### Calculated Young's modulus, elastic constant C13 and Debye temperature of crystals that contain zinc

Below are 18 crystals that contain zinc with their Young's modulus, elastic constant C13 and Debye temperature, as calculated using MACE 0.3.16 with MACE-MPA-0.

```
crystal               Young's modulus (GPa)  C13 (GPa)  elastic Debye temperature (K)
ZnAlPSe (R3m)                         85.31         42                            347
SrZn2AsP (P3m1)                       81.57         39                            302
Zn2Al3InO8 (R-3m)                    214.58         98                            612
ZnSiCS (P3m1)                        127.92         74                            481
ScZn3InO6 (R3m)                      123.96         77                            422
LaZnPO (R-3m)                        125.83         66                            369
MgZn2HgO4 (P3m1)                      47.93         78                            230
Zn5CdTeS5 (P3m1)                      54.27         37                            251
Mg2ZnHgO4 (P4/mmm)                   127.26        116                            390
ZnAg2SnS4 (I-42m)                     45.34         47                            222
Mn2ZnAl (P4/mmm)                     185.56        114                            477
Y2ZnRh (P4/mmm)                       89.25         58                            270
Zn3Se2S (I-4m2)                       72.83         50                            286
LaZnPt2 (P6_3/mmc)                   108.14         86                            221
ScZn4AlO7 (P6_3/mmc)                 148.86        103                            498
ThZnIr (P-62m)                       105.45        104                            210
LiZn7 (P-6m2)                         47.92         48                            224
ZnHg3S4 (P6_3mc)                      46.55         34                            185
```

As a general tendency, a higher Debye temperature goes with a higher Young's modulus in this table. Against the tendency, Zn5CdTeS5 shows a higher Debye temperature than ThZnIr (251 K vs. 210 K), while its Young's modulus is lower (54.27 GPa vs. 105.45 GPa).